# Crystals of four elements: density and mean nearest-neighbour distance

The table lists density and mean nearest-neighbour distance for 18 crystals of four elements, calculated at the LDA level with VASP.

```
crystal      structure  density (g/cm³)  mean nearest-neighbour distance (Å)
LaYH6O6            P-6              4.5                                 1.19
YScAl2O6         P-3m1              4.4                                 1.91
HfTi2VO8          Cmmm              6.0                                 1.93
Li2NbBiO6          R-3              6.3                                 1.94
Ca2TaSnO6       P4/mmm              6.2                                 2.15
HfTaNb2N4         P2/m             11.8                                 2.18
CdCuPF           P-6m2              5.6                                 2.24
YSc2InN4          Pmmm              6.0                                 2.27
Ta6AlSiB4         C2/m             12.1                                 2.30
RbYCuN2          P-4m2              4.5                                 2.34
Zn2Cd2SeS3        Pmm2              5.0                                 2.40
PdIrSiGe            Pm             11.2                                 2.43
PrZnSbO         P4/nmm              7.5                                 2.49
InCdS2Cl          P2/m              4.8                                 2.53
Al2In2Sb3As        R3m              5.1                                 2.63
AlIn5Sb5P           Cm              5.5                                 2.67
Th2BiIO2          P4mm             10.7                                 2.68
LuIn2Bi2As       P-6m2              7.2                                 2.73
```

The mean nearest-neighbour distance appears unrelated to the density within this set.

As LDA usually underestimates volumes slightly, the densities are likely slightly too high.